Mean nearest-neighbour distance, density, minimum optical phonon frequency and maximum zone-centre phonon frequency without LO shift of crystals of space group R3m

The table below lists the mean nearest-neighbour distance, density, minimum optical phonon frequency and maximum zone-centre phonon frequency without LO shift of 11 crystals of space group R3m, all calculated with MACE-MPA-0 in MACE.

| crystal | mean nearest-neighbour distance (Å) | density (g/cm³) | min. optical phonon at Γ (cm⁻¹) | max. phonon at Γ, no LO shift (cm⁻¹) |
|---|---|---|---|---|
| GaIn4Sb5 | 2.8090 | 5.42 | 25.3 | 189 |
| HgZnTe2 | 2.7388 | 6.50 | 30.6 | 157 |
| Ga2BiSb | 2.7023 | 6.25 | 42.3 | 190 |
| Mg4TeSe3 | 2.6219 | 3.33 | 34.8 | 305 |
| Al4GaSb2As3 | 2.5168 | 4.15 | 39.2 | 343 |
| Al3Ga2SbAs4 | 2.4915 | 4.35 | 38.1 | 332 |
| CoAgSi2As2 | 2.4558 | 6.03 | −47.6 | 277 |
| HfTiWC | 2.3439 | 11.59 | 92.7 | 456 |
| LiBTe2 | 2.3385 | 4.82 | 45.5 | 545 |
| ZnSnTeC | 2.2268 | 6.23 | 48.5 | 444 |
| Ga7SbAs3N3 | 2.1761 | 5.55 | 27.5 | 472 |

Of the crystals listed, LiBTe2 has the highest maximum zone-centre phonon frequency without LO shift, 545 cm⁻¹, and HgZnTe2 the lowest, 157 cm⁻¹. As a rule, though not always, a crystal with a higher maximum zone-centre phonon frequency without LO shift has a smaller mean nearest-neighbour distance. The trend does not hold for Al4GaSb2As3 and CoAgSi2As2. With 343 cm⁻¹, Al4GaSb2As3 has the higher maximum zone-centre phonon frequency without LO shift (against 277 cm⁻¹ for CoAgSi2As2), but its mean nearest-neighbour distance is larger: 2.5168 Å against 2.4558 Å.

A negative entry in this table should not be read as a frequency below zero. By convention it marks an imaginary frequency, and an imaginary frequency tells us that the structure is not stable in this form.